The following table gives calculated ionisation energy, electron affinity and minimum direct gap for 13 sheets that contain iodine. The calculations used HSE06 and were carried out in VASP. Structural relaxation was done separately, with PBE+D3(BJ), ahead of the calculations reported here.

```
crystal          form  ionisation energy (eV)  electron affinity (eV)  minimum direct gap (eV)
SrIF     single layer                     7.4                   1.750                     5.75
LaIO     single layer                     7.2                   2.415                     4.83
MgI2         3 layers                     7.0                   2.462                     4.90
BiI3         2 layers                     7.0                   3.821                     3.16
CdI2         3 layers                     6.9                   3.640                     3.46
PbI2         4 layers                     6.7                   3.645                     3.02
CdPbI4       2 layers                     6.7                   3.604                     3.32
BiSbI6       2 layers                     6.6                   3.806                     2.87
SbI3         2 layers                     6.5                   3.812                     2.72
AgI          3 layers                     6.1                   3.611                     2.53
NbIBrO   single layer                     6.1                   4.213                     1.89
AlCuI4       3 layers                     5.6                   4.165                     1.89
CuI          3 layers                     5.6                   2.588                     3.00
```

The table shows a positive tendency between minimum direct gap and ionisation energy. A larger minimum direct gap mostly comes with a higher ionisation energy. When CuI and SbI3 are compared, the tendency is reversed: CuI has the larger minimum direct gap, 3.00 eV against 2.72 eV, yet its ionisation energy is lower, 5.6 eV against 6.5 eV.